Band gaps, crystals of space group P3m1

7 crystals of space group P3m1 with their band gaps, calculated with PW91 in FLEUR. The structures used had been relaxed with rev-vdW-DF2. Mean atomic mass comes from the formula alone.

| crystal | mean atomic mass (u) | band gap (eV) |
|---|---|---|
| TiSeS | 52.97 | 0.000 |
| CoNiSbI | 91.57 | 0.000 |
| CoNiPI | 68.88 | 0.000 |
| CuBiNF | 76.38 | 0.490 |
| Ge2BiSbS5 | 70.70 | 0.519 |
| AuBiNF | 109.74 | 0.601 |
| PbIBr | 138.00 | 2.372 |

Mostly, a crystal with a higher mean atomic mass also has a larger band gap. An exception is CoNiSbI: its mean atomic mass is higher than that of Ge2BiSbS5 (91.57 u against 70.70 u), yet its band gap is smaller (0.000 eV against 0.519 eV). As is usual for PW91, the band gaps here are likely smaller than measured.